Substitution energy and maximum gap near the Fermi level of tin-doped crystals that contain tellurium

The table below lists substitution energy and maximum gap near the Fermi level for 7 tin-doped crystals that contain tellurium. All values were calculated with r2SCAN+rVV10 in VASP 6.6.1.

```json
[
  {"crystal": "Ge2Sb4Te7Se", "crystal structure": "Cm", "defect": "Sn-doped, cell of 28 atoms", "substitution energy (eV)": -0.326, "max. gap near the Fermi level (eV)": 0.25},
  {"crystal": "Bi4Sb2Te8S", "crystal structure": "C2/m", "defect": "Sn-doped, cell of 30 atoms", "substitution energy (eV)": 0.279, "max. gap near the Fermi level (eV)": 0.31},
  {"crystal": "SiBi4Te7", "crystal structure": "P-3m1", "defect": "Sn-doped, cell of 48 atoms", "substitution energy (eV)": 0.151, "max. gap near the Fermi level (eV)": 0.51},
  {"crystal": "WTe2", "crystal structure": "P6_3/mmc", "defect": "Sn-doped, cell of 24 atoms", "substitution energy (eV)": 2.384, "max. gap near the Fermi level (eV)": 0.38},
  {"crystal": "GeSb2Te4", "crystal structure": "R3m", "defect": "Sn-doped, cell of 28 atoms", "substitution energy (eV)": -0.374, "max. gap near the Fermi level (eV)": 0.26},
  {"crystal": "Ge2As2Te5", "crystal structure": "P-3m1", "defect": "Sn-doped, cell of 36 atoms", "substitution energy (eV)": -0.343, "max. gap near the Fermi level (eV)": 0.28},
  {"crystal": "Bi4Sb2Te9", "crystal structure": "C2/m", "defect": "Sn-doped, cell of 30 atoms", "substitution energy (eV)": -0.099, "max. gap near the Fermi level (eV)": 0.38}
]
```

For maximum gap near the Fermi level, Sn-doped SiBi4Te7 is at the top with 0.51 eV. Sn-doped Ge2Sb4Te7Se is at the bottom with 0.25 eV. Crystals with a higher substitution energy mostly have a larger maximum gap near the Fermi level as well. It is a tendency, not a strict rule. Sn-doped Bi4Sb2Te8S is one case that doesn't fit. Its substitution energy of 0.279 eV is higher than the -0.099 eV of Sn-doped Bi4Sb2Te9. Its maximum gap near the Fermi level of 0.31 eV is smaller than the 0.38 eV of Sn-doped Bi4Sb2Te9.

These are neutral defects. The energies are given for atoms exchanged with the pure elements.